For 8 crystals that contain antimony, the densities of states near the Fermi level given here were computed at the PBE level using VASP. The mean atomic mass column follows from the formula of each crystal and is included for reference.

```
crystal     structure  DOS within 0.2 eV of the Fermi level (states/eV per atom)  mean atomic mass (u)
Pt6GeSb          I4mm                                                       0.69                170.61
HfSb        CsCl type                                                       1.08                150.12
Pb2SbCl        P4/mmm                                                       0.27                142.90
La2GaAgSb4      P-4m2                                                       0.42                117.81
MgScBiSb       P4/nmm                                                       0.59                100.00
Cu3Sb            Pmmn                                                       0.32                 78.10
AlGa2SbN2          Cm                                                       0.21                 52.70
Sb2O5          I4/mmm                                                       0.19                 46.22
```

Of all entries, HfSb shows the highest density of states near the Fermi level (1.08 states/eV per atom). At the other end stands Sb2O5, with 0.19 states/eV per atom. In general, the mean atomic mass rises with the density of states near the Fermi level, though not in every case. A case that does not fit is the comparison of MgScBiSb (density of states near the Fermi level 0.59 states/eV per atom, mean atomic mass 100.00 u) with Pb2SbCl (density of states near the Fermi level 0.27 states/eV per atom, mean atomic mass 142.90 u), where the higher density of states near the Fermi level is accompanied by a lower mean atomic mass.